### Computed density and mean nearest-neighbour distance for crystals of four elements

The density and mean nearest-neighbour distance reported here for 10 crystals of four elements are calculated values. I obtained them with MACE-MPA-0, as implemented in MACE, and list them in the table.

```
crystal       structure  density (g/cm³)  mean nearest-neighbour distance (Å)
Al4C2SO              Pm             2.55                                1.959
Ca2TiRuO6          Pmm2             4.47                                2.032
MgCdSn8Se10        P3m1             4.75                                2.863
Cu3AsSe2S2        P-42m             4.96                                2.334
Sr2ZrHfP4          P2/m             5.14                                2.765
YZrNO2             Pmma             5.27                                2.112
La2Ag2Si3O10     I4/mmm             6.31                                1.931
MnFe3CoNi3         Pmm2             8.21                                2.441
CdCoPt2O4          P2/m            10.44                                1.979
Hf3CoPd2Ge3        Amm2            11.58                                2.561
```

In this set, the mean nearest-neighbour distance is largest for MgCdSn8Se10 and smallest for La2Ag2Si3O10, at 2.863 Å and 1.931 Å respectively. I see no systematic connection between the mean nearest-neighbour distance and the density in these data.